Crystals of space group R3m: transverse speed of sound, longitudinal speed of sound and elastic constant C11

The following table gives transverse speed of sound, longitudinal speed of sound and elastic constant C11 for 17 crystals of space group R3m. These are calculated values, obtained with UPET at the PET-OMAD-S level.

```
crystal	transverse speed of sound (km/s)	longitudinal speed of sound (km/s)	C11 (GPa)
ZrSiGe4N8	4.445	8.11	427.85
Al2Ga5Sb3As4	2.528	4.44	102.21
ZnAl4As4S	3.057	5.51	121.95
Mg3Zn4HgS8	2.436	4.96	100.93
In2SbP	2.005	3.84	81.71
HfTaVC2	3.330	5.68	396.90
ZrSiGeC	2.099	5.45	153.16
VWCN	3.586	6.67	491.05
Y2ScAlN4	4.652	7.99	340.75
Ti2Mo2CN3	4.311	7.97	446.22
ZrSiC2	3.482	7.19	271.76
InBAsN	3.184	5.73	211.02
Ge7Sn3	2.250	4.05	93.09
In2PN	2.475	4.83	134.19
Hg4Te3Se	1.196	2.70	62.50
Zn2Cd2TeSe3	1.830	3.71	81.09
YSc2In2N5	3.964	6.96	340.49
```

Crystals whose longitudinal speed of sound is higher mostly show a higher elastic constant C11 as well. Compare Y2ScAlN4 with VWCN: longitudinal speed of sound 7.99 km/s against 6.67 km/s, elastic constant C11 340.75 GPa against 491.05 GPa. Here the higher longitudinal speed of sound comes with a lower elastic constant C11, contrary to the tendency. ZrSiC2 and HfTaVC2 are a further exception: ZrSiC2 has the higher longitudinal speed of sound (7.19 km/s against 5.68 km/s), yet its elastic constant C11, at 271.76 GPa, is lower than that of HfTaVC2 at 396.90 GPa. The 7 crystals that contain nitrogen have a mean elastic constant C11 of 341.65 GPa, against 146.53 GPa for the remainder.